**Calculated density and volume per atom for crystals that contain tellurium**

The table below lists density and volume per atom for 17 crystals that contain tellurium. These are calculated values, obtained with PET-OMat-S using UPET 0.3.1.

```
crystal          structure  density (g/cm³)  volume per atom (Å³)
PtTeS                   Cm            8.749                 22.44
PtReTe2S2             Imm2            7.951                 24.39
Ag3BiTe4              C2/m            7.655                 28.28
AuTe2I                Pmma            7.461                 32.22
AgTe                  Pnma            7.282                 26.85
HgZnTe2             P6_3mc            6.528                 33.14
MgCd3Te4              Cmmm            6.375                 28.39
GaSbTe2Se             Imm2            6.213                 28.10
Cd4SnTe2S3            I4mm            6.034                 25.31
Mg2Cd2Te3Se           Pmmm            5.737                 26.60
Cd4Te2SeS             P3m1            5.287                 32.03
Zn4TeSeS2            P-4m2            4.753                 23.24
Ba2TeS                R-3m            4.655                 38.74
Al3Ga2InTe4S4           Pm            4.416                 26.16
AlGaCdTe2S2             C2            4.401                 28.48
Li4Al2Ga2Te5Se3         P1            4.071                 27.95
Li2CrTe2             P-4m2            4.008                 26.61
```

Looking at the volume per atom, the range runs from 22.44 Å³ for PtTeS up to 38.74 Å³ for Ba2TeS. I could not see any consistent connection between the densities and the volumes per atom in this set. Density is the mean atomic mass divided by the volume per atom. With the mass in u and the volume in Å³, multiply by 1.6605 to get g/cm³.